Computed density of states near the Fermi level and Fermi velocity for a set of crystals that contain silicon

In this example we consider 8 crystals that contain silicon. For each of them the density of states near the Fermi level and Fermi velocity were calculated at the PBEsol level using Quantum ESPRESSO 7.5, and the results are collected in the following table.

\begin{tabular}{lrrr}
\hline
crystal & structure & DOS within 0.2 eV of the Fermi level (states/eV per atom) & mean Fermi velocity (×10⁵ m/s) \\
\hline
Mo2SiGe & Heusler & 1.14 & 4.429 \\
SiSn & P-3m1 & 0.28 & 4.841 \\
PtIrSi2 & Pmm2 & 0.38 & 5.031 \\
HfSi & Cmcm & 0.26 & 5.370 \\
NiSi & NiAs type & 0.42 & 7.254 \\
PtSi & I-4m2 & 0.46 & 7.542 \\
BeOs2Si & Heusler & 0.51 & 7.884 \\
Si2GeSn & Cm & 0.34 & 9.113 \\
\hline
\end{tabular}

The density of states near the Fermi level ranges from 0.26 states/eV per atom for HfSi to 1.14 states/eV per atom for Mo2SiGe. In this table, density of states near the Fermi level and Fermi velocity show no clear relation to each other.